## Table of distance to the site's neighbours, maximum atomic spin moment and maximum gap near the Fermi level for point defects in crystals that contain oxygen

Calculated values only: distance to the site's neighbours, maximum atomic spin moment and maximum gap near the Fermi level of 9 point defects in crystals that contain oxygen, obtained with the unnamed code at the r2SCAN0 level.

```
crystal   crystal structure                      defect  mean distance to neighbours (Å)  max. spin moment of an atom (μB)  max. gap near the Fermi level (eV)
YGaO3                  Pnma  Zn-doped, cell of 40 atoms                           2.0161                              0.21                               5.082
ZrSiO4             I4_1/amd   H-doped, cell of 36 atoms                           1.4599                              0.24                               5.046
Ba3V2O8                R-3m                     3.12% P                           2.2146                              0.43                               2.715
InGaZnO4                R3m  Li-doped, cell of 49 atoms                           1.9959                              0.43                               2.481
GeO2               P4_2/mnm  Na-doped, cell of 48 atoms                           2.0780                              0.59                               2.461
Ca2PtO4                Pbam   N-doped, cell of 28 atoms                           1.9883                              0.69                               3.554
WO3                  P4/ncc  Rh-doped, cell of 32 atoms                           1.8569                              1.09                               1.451
CaNi4O8                R-3m   S-doped, cell of 26 atoms                           2.1641                              1.77                               2.556
Ta2VO6             P4_2/mnm  Nb-doped, cell of 36 atoms                           1.9769                              2.39                               2.469
```

Broadly, where the maximum atomic spin moment is larger, the maximum gap near the Fermi level is smaller. Compare S-doped CaNi4O8 with Na-doped GeO2. The maximum atomic spin moment of S-doped CaNi4O8 is 1.77 μB, that of Na-doped GeO2 0.59 μB, and yet the maximum gap near the Fermi level of S-doped CaNi4O8 (2.556 eV) is larger than that of Na-doped GeO2 (2.461 eV).

Here too the tendency breaks down. With 0.69 μB, N-doped Ca2PtO4 has a larger maximum atomic spin moment than Li-doped InGaZnO4 (0.43 μB). Its maximum gap near the Fermi level of 3.554 eV is nonetheless larger than the 2.481 eV found for Li-doped InGaZnO4. The maximum atomic spin moment ranges from 0.21 μB for Zn-doped YGaO3 to 2.39 μB for Nb-doped Ta2VO6.